The table lists 9 sheets that contain sulfur with their band gap, electron affinity and ionisation energy. All values were calculated with r2SCAN in VASP. Relaxation of the structures was done earlier, with PBE+D3(BJ).

| crystal | form | band gap (eV) | electron affinity (eV) | ionisation energy (eV) |
|---|---|---|---|---|
| WS2 | turned 180°, S over W | 1.492 | 3.955 | 5.447 |
| GeS2 | 4 layers | 1.563 | 4.342 | 5.904 |
| WMo3S8 | single layer | 1.910 | 4.143 | 6.053 |
| HfS3 | single layer | 1.422 | 4.777 | 6.199 |
| InS | 2 layers | 1.875 | 4.513 | 6.387 |
| Hf3TiS8 | 3 layers | 0.878 | 5.613 | 6.492 |
| ZrS2 | single layer | 1.416 | 5.296 | 6.712 |
| ZrSnS4 | 4 layers | 0.318 | 6.439 | 6.757 |
| SnS2 | turned 180°, S over a deeper S | 1.770 | 5.252 | 7.023 |

As a tendency, the band gap is smaller in crystals whose electron affinity is larger. An exception to the trend: InS has a larger electron affinity than WS2 (4.513 eV against 3.955 eV), but a larger band gap (1.875 eV against 1.492 eV).